### Calculated substitution energy and maximum atomic spin moment of point defects in crystals that contain oxygen

Each row holds one of 12 point defects in crystals that contain oxygen, together with its substitution energy and maximum atomic spin moment. The values come from r2SCAN+D4 calculations run in the unnamed plane-wave code.

<table>
<tr><th>crystal</th><th>crystal structure</th><th>defect</th><th>substitution energy (eV)</th><th>max. spin moment of an atom (μB)</th></tr>
<tr><td>LiO</td><td>P6_3/mmc</td><td>Be-doped, cell of 32 atoms</td><td>-1.148</td><td>0.4</td></tr>
<tr><td>ZnSe2O5</td><td>Pbcn</td><td>N-doped, cell of 32 atoms</td><td>4.039</td><td>0.5</td></tr>
<tr><td>Na3ClO</td><td>Pm-3m</td><td>Te-doped, cell of 40 atoms</td><td>3.048</td><td>0.2</td></tr>
<tr><td>Mg2SiO4</td><td>P-3m1</td><td>F-doped, cell of 42 atoms</td><td>3.087</td><td>0.1</td></tr>
<tr><td>InAgO2</td><td>R-3m</td><td>Cd-doped, cell of 28 atoms</td><td>2.600</td><td>0.1</td></tr>
<tr><td>AlAgO2</td><td>R-3m</td><td>Hg-doped, cell of 28 atoms</td><td>9.840</td><td>0.2</td></tr>
<tr><td>LaAlO3</td><td>R-3c</td><td>Zn-doped, cell of 70 atoms</td><td>6.735</td><td>0.1</td></tr>
<tr><td>ZnO</td><td>rock salt</td><td>P-doped, cell of 54 atoms</td><td>6.171</td><td>0.3</td></tr>
<tr><td>MgO</td><td>rock salt</td><td>N-doped, cell of 32 atoms</td><td>6.402</td><td>0.6</td></tr>
<tr><td>LiC2O2</td><td>C2/m</td><td>P-doped, cell of 50 atoms</td><td>0.821</td><td>0.1</td></tr>
<tr><td>Ca2Ga2O5</td><td>Ima2</td><td>P-doped, cell of 36 atoms</td><td>7.317</td><td>0.4</td></tr>
<tr><td>MgZn3O4</td><td>P3m1</td><td>N-doped, cell of 32 atoms</td><td>5.031</td><td>0.4</td></tr>
</table>

The highest substitution energy in the table belongs to Hg-doped AlAgO2, at 9.840 eV, and the lowest to Be-doped LiO, at -1.148 eV. In this table, substitution energy and maximum atomic spin moment show no clear relation. Neutral defects only are considered here. Their energies count atoms as exchanged with the pure elements.